For 7 crystals of three elements, longitudinal speed of sound and mean nearest-neighbour distance as calculated with RPBE using SIESTA.

| crystal | structure | longitudinal speed of sound (km/s) | mean nearest-neighbour distance (Å) |
|---|---|---|---|
| Mg2SeS | P-4m2 | 5.4 | 2.558 |
| HfMoN2 | P-3m1 | 6.7 | 2.244 |
| RbNiF3 | cubic perovskite | 5.2 | 2.269 |
| CaLiZn2 | F-43m | 4.3 | 2.909 |
| Mg2TeS | R3m | 4.4 | 2.601 |
| Hf2SN2 | P6_3/mmc | 5.2 | 2.274 |
| TiNbCl6 | Fm-3m | 5.7 | 2.426 |

On the whole, the larger the mean nearest-neighbour distance, the lower the longitudinal speed of sound. Against the trend, TiNbCl6 has a larger mean nearest-neighbour distance than RbNiF3, 2.426 Å against 2.269 Å, while its longitudinal speed of sound of 5.7 km/s is higher than the 5.2 km/s of RbNiF3.

Of all entries, HfMoN2 has the highest longitudinal speed of sound and CaLiZn2 the lowest longitudinal speed of sound, with 6.7 km/s and 4.3 km/s. Similar mean nearest-neighbour distance, different longitudinal speed of sound: HfMoN2 has 2.244 Å and 6.7 km/s, RbNiF3 has 2.269 Å and 5.2 km/s.